I ran PBE calculations in Quantum ESPRESSO 7.5 for 8 point defects in crystals that contain aluminium and collected their outward shift of the neighbours and maximum shift of a host atom in the table below.

```
crystal      crystal structure                                                                              defect  mean outward shift of neighbours (Å)  max. shift of a host atom (Å)
AlAs               zinc blende                                                        Al vacancy, cell of 53 atoms                                 -0.08                           0.08
Ti2Al3Co3                P-4m2                                Ti vacancy (next to 8 Al and 4 Co), cell of 31 atoms                                 -0.06                           0.24
AlBN2                      R3m                                           N vacancy (site 1 of 4), cell of 31 atoms                                 -0.04                           0.08
ScAl5N6                     R3                                           N vacancy (site 2 of 4), cell of 23 atoms                                 -0.03                           0.12
Al6C3N2                   R-3m                            C-on-Al antisite (next to 1 C and 3 N), cell of 33 atoms                                  0.03                           0.49
YScAlN3                   P3m1                                                        Sc vacancy, cell of 23 atoms                                  0.12                           0.17
Al3In2Sb4As                R3m                                   Sb-on-Al antisite (site 1 of 3), cell of 30 atoms                                  0.25                           0.26
Al2CS                      R3m  Al vacancy (4-fold site), −2% biaxial strain in the (0001) plane, cell of 27 atoms                                  0.36                           0.36
```

In general, a larger maximum shift of a host atom goes with a larger outward shift of the neighbours in this set, with some exceptions. Not every crystal fits. Compared with the N vacancy in ScAl5N6, the Ti vacancy in Ti2Al3Co3 has a larger maximum shift of a host atom (0.24 Å versus 0.12 Å) but a smaller outward shift of the neighbours (-0.06 Å versus -0.03 Å).